The table lists 13 crystals that contain cadmium with their volume per atom, elastic constant C12 and elastic constant C11. All values come from PET-MAD-S 1.6 calculations run in UPET.

```
crystal             volume per atom (Å³)  C12 (GPa)  C11 (GPa)
Cd6Te5Se (P-3m1)                    27.3         34         84
Y3GaCdS7 (P6_3)                     21.4         30         96
CdSe (wurtzite)                     28.8         38         72
MgZn2CdS4 (P-42m)                   21.7         57         85
CdSiPb (P6_3/mmc)                   23.5        102         23
ZnCd2N2 (I4/mmm)                    14.4         77        198
MgZn4Cd3Se8 (P3m1)                  25.4         39         80
Cd6Te5S (P-4m2)                     33.4         24         63
LiAlCd2Se4 (I-42m)                  25.9         31         59
CdGeAs2 (I-42d)                     25.3         50         92
Li4Cd2CS2 (P4/mmm)                  15.6         67         97
CdTe (P3_121)                       31.4         27         61
CdSnBi2 (I-42d)                     38.2         32         49
```

Now compare the elastic constant C11 with the volume per atom. Crystals whose elastic constant C11 is higher mostly have a smaller volume per atom. This is a tendency, not a strict rule. Compare CdSe with CdSiPb. The elastic constant C11 is 72 GPa for CdSe and 23 GPa for CdSiPb. The volume per atom is 28.8 Å³ for CdSe and 23.5 Å³ for CdSiPb. So here the trend breaks, since the volume per atom of CdSe is larger. Now split the table. 3 crystals contain tellurium. Their mean volume per atom is 30.7 Å³. The others average 24.0 Å³. CdSnBi2 has the largest volume per atom here, 38.2 Å³. ZnCd2N2 has the smallest, 14.4 Å³.